Calculations with LDA, carried out in FLEUR, provided the Fermi velocities of the 8 crystals of three elements given in the table. Structural relaxation was carried out with PBE before the calculations reported here. The mean atomic mass depends only on the chemical formula and is therefore not a result of the calculations.

| crystal | mean Fermi velocity (×10⁵ m/s) | mean atomic mass (u) |
|---|---|---|
| TiTaSi2 (Immm) | 5.41 | 71.25 |
| LiMoN2 (R3m) | 2.97 | 32.73 |
| TaNbSi2 (Cmmm) | 7.30 | 82.51 |
| CoNiPd2 (P4/mmm) | 2.21 | 82.62 |
| NaVS2 (R3m) | 0.83 | 34.51 |
| InCdAg2 (Pmm2) | 11.29 | 110.74 |
| Al2AsN (P-4m2) | 4.76 | 35.72 |
| AuSbS2 (C2/m) | 8.18 | 95.71 |

The mean atomic masses and Fermi velocities in the table are broadly correlated: crystals with a higher mean atomic mass mostly show a higher Fermi velocity. This trend is not followed by CoNiPd2 and TiTaSi2. For CoNiPd2, the mean atomic mass is 82.62 u and the Fermi velocity is 2.21 ×10⁵ m/s, while for TiTaSi2 they are 71.25 u and 5.41 ×10⁵ m/s. Thus the mean atomic mass of CoNiPd2 is higher, but its Fermi velocity is lower.